The table lists the density, longitudinal speed of sound and Poisson's ratio of 8 crystals that contain vanadium, calculated with PBE in SIESTA. Of the listed quantities, the mean atomic mass is the one that does not depend on the calculations, since the formula determines it.

| crystal | density (g/cm³) | mean atomic mass (u) | longitudinal speed of sound (km/s) | Poisson's ratio |
|---|---|---|---|---|
| TaVN2 (P-6m2) | 10.9 | 64.98 | 7.7 | 0.208 |
| VC (rock salt) | 5.8 | 31.48 | 10.1 | 0.213 |
| VZn3 (Cu3Au type) | 7.4 | 61.77 | 5.5 | 0.249 |
| VN (rock salt) | 6.1 | 32.47 | 9.3 | 0.281 |
| ZrVCl6 (Fm-3m) | 2.5 | 44.36 | 5.5 | 0.284 |
| VNiSi (half-Heusler) | 5.5 | 45.91 | 6.9 | 0.306 |
| VNiF (R3m) | 6.2 | 42.88 | 4.3 | 0.356 |
| NbV (CsCl type) | 7.5 | 71.92 | 5.3 | 0.433 |

The Poisson's ratio ranges from 0.208 for TaVN2 to 0.433 for NbV. There is a general trend in the table. When the Poisson's ratio is higher, the longitudinal speed of sound is in most cases lower. The trend does not hold for VNiSi and VZn3. Although VNiSi has the higher Poisson's ratio, 0.306 compared with 0.249, its longitudinal speed of sound of 6.9 km/s is higher than that of VZn3, 5.5 km/s.